**Calculated elastic constant C13 and basal-plane Drude plasma energy of crystals of space group P4/mmm that contain silver**

The following table gives the calculated elastic constant C13 and basal-plane Drude plasma energy for each of 13 crystals of space group P4/mmm that contain silver. All values were obtained with PBEsol in the unnamed code.

| crystal | C13 (GPa) | basal-plane Drude plasma energy (eV) |
|---|---|---|
| Al3Ag | 54.81 | 10.0 |
| InAg2Sn | 66.02 | 8.6 |
| Sc2GaAg | 77.01 | 4.2 |
| TiGa2Ag | 93.26 | 4.1 |
| AgAu2Sn | 103.09 | 7.0 |
| TiAg3 | 106.41 | 5.7 |
| Al3Cu2Ag | 113.46 | 7.5 |
| TaNbAg2 | 148.75 | 7.8 |
| NiCu2Ag | 151.59 | 5.8 |
| Ag2PtIr | 167.92 | 7.4 |
| AgRh3 | 169.48 | 6.8 |
| AgMo3 | 186.28 | 5.6 |
| NiAgIr2 | 211.81 | 7.2 |

For these crystals, knowing the basal-plane Drude plasma energy tells us little about the elastic constant C13.